Listed below are the density of states near the Fermi level, formation energy and mean nearest-neighbour distance of 9 crystals that contain titanium. All values are calculated, with PBE as the method and VASP 6.6.1 as the program.

\begin{tabular}{lrrrr}
\hline
crystal & structure & DOS within 0.2 eV of the Fermi level (states/eV per atom) & formation energy (eV/atom) & mean nearest-neighbour distance (Å) \\
\hline
HfTi3 & Pmmm & 1.68 & 0.081 & 2.8834 \\
TiAl4Co2Mo & Pmm2 & 0.86 & -0.203 & 2.6273 \\
TiNi4W & C2/m & 0.64 & -0.259 & 2.5568 \\
Ti4HCl & P2/m & 0.95 & -0.268 & 2.2547 \\
TiAlAs & Fdd2 & 0.36 & -0.556 & 2.6470 \\
TiW2CN2 & P-6m2 & 0.25 & -0.755 & 2.1743 \\
Ti3InN4 & Pm-3m & 0.50 & -0.973 & 2.1923 \\
ZrTi4N5 & R-3m & 0.43 & -1.710 & 2.1481 \\
HfTi3N4 & C2/m & 0.42 & -1.728 & 2.1227 \\
\hline
\end{tabular}

The highest density of states near the Fermi level in the table belongs to HfTi3 (1.68 states/eV per atom), the lowest to TiW2CN2 (0.25 states/eV per atom). The table shows a tendency for formation energy and density of states near the Fermi level to increase together, though not without exceptions. This does not hold for TiAlAs and Ti3InN4. The formation energy is −0.556 eV/atom for TiAlAs and −0.973 eV/atom for Ti3InN4, while the density of states near the Fermi level is 0.36 states/eV per atom and 0.50 states/eV per atom, so the density of states near the Fermi level of TiAlAs is lower. A similar departure is observed when TiW2CN2 is compared with ZrTi4N5. The formation energy is higher for TiW2CN2 (−0.755 eV/atom) than for ZrTi4N5 (−1.710 eV/atom), whereas the density of states near the Fermi level of TiW2CN2 (0.25 states/eV per atom) is lower than that of ZrTi4N5 (0.43 states/eV per atom). For the 4 entries that contain nitrogen, the mean density of states near the Fermi level amounts to 0.40 states/eV per atom, as against 0.90 states/eV per atom for the remainder.